Ionisation energy, electron affinity and minimum direct gap computed for films that contain magnesium

For 10 films that contain magnesium, the table reports ionisation energy, electron affinity and minimum direct gap as obtained from calculations with r2SCAN+rVV10. These calculations were carried out in VASP. The atomic positions and cell shapes had been optimised with r2SCAN in advance.

```
crystal,crystal structure,film,ionisation energy (eV),electron affinity (eV),minimum direct gap (eV)
MgSiO3(11-20),R3c,7.3 Å,6.942,2.65,4.346
MgHf2O5(001),Cmcm,10.4 Å,5.656,1.55,4.309
Mg2SeS(110),P4/mmm,5.3 Å,5.963,2.54,3.511
Mg4PBr5(10-10),P-62m,6.8 Å,5.954,2.87,3.246
MgTe(11-20),wurtzite,13.7 Å,6.166,2.94,3.227
MgZn4S5(11-20),R3m,7.8 Å,6.410,3.20,3.212
MgZnO2(11-20),P3m1,6.5 Å,5.921,3.24,2.691
MgBeHgS3(11-20),P3m1,7.7 Å,6.049,3.76,2.292
KMgBi(100),P4/nmm,12.2 Å,3.683,2.94,0.747
MgSiAs2(110),I-42d,6.3 Å,5.272,4.68,0.595
```

In most cases, a larger minimum direct gap goes with a smaller electron affinity. The trend does not hold for MgZnO2(11-20) relative to KMgBi(100). The minimum direct gap is larger for MgZnO2(11-20) (2.691 eV) than for KMgBi(100) (0.747 eV). The electron affinity of MgZnO2(11-20) (3.24 eV) is nonetheless larger than that of KMgBi(100) (2.94 eV). Of the crystals listed, MgSiO3(11-20) has the largest minimum direct gap, at 4.346 eV. The smallest minimum direct gap belongs to MgSiAs2(110), at 0.595 eV.